# Volume per atom and density of crystals of space group Pm-3m

This table presents the volume per atom and density of 11 crystals of space group Pm-3m. The values were computed with PET-OMAD-S using UPET 0.3.1. The mean atomic mass is obtained from the formula, not from the computational results.

| crystal | volume per atom (Å³) | density (g/cm³) | mean atomic mass (u) |
|---|---|---|---|
| K8Te3Se | 42.197 | 2.5 | 65 |
| Rb4BrCl3 | 36.398 | 3.0 | 66 |
| SrCa3S | 35.852 | 2.2 | 48 |
| Rb4Cl3F | 32.587 | 3.0 | 58 |
| Rb4IF3 | 32.424 | 3.4 | 66 |
| Na3LiBr4 | 24.719 | 3.3 | 49 |
| Y4PS3 | 20.734 | 4.8 | 60 |
| Li3AgCl4 | 18.023 | 3.1 | 34 |
| Zn3GaN | 14.022 | 6.6 | 56 |
| Zr4PN3 | 13.477 | 6.7 | 55 |
| Al4AsN3 | 11.018 | 4.2 | 28 |

A larger volume per atom is usually accompanied by a lower density in this table. Not every crystal fits. Rb4IF3 has a larger volume per atom than Li3AgCl4 (32.424 Å³ against 18.023 Å³), but a higher density (3.4 g/cm³ against 3.1 g/cm³). The difference in density between Rb4IF3 and Li3AgCl4 is explained by atomic mass alone. The atoms of Rb4IF3 are heavier on average, at 66 u against 34 u, which more than offsets their larger volume per atom.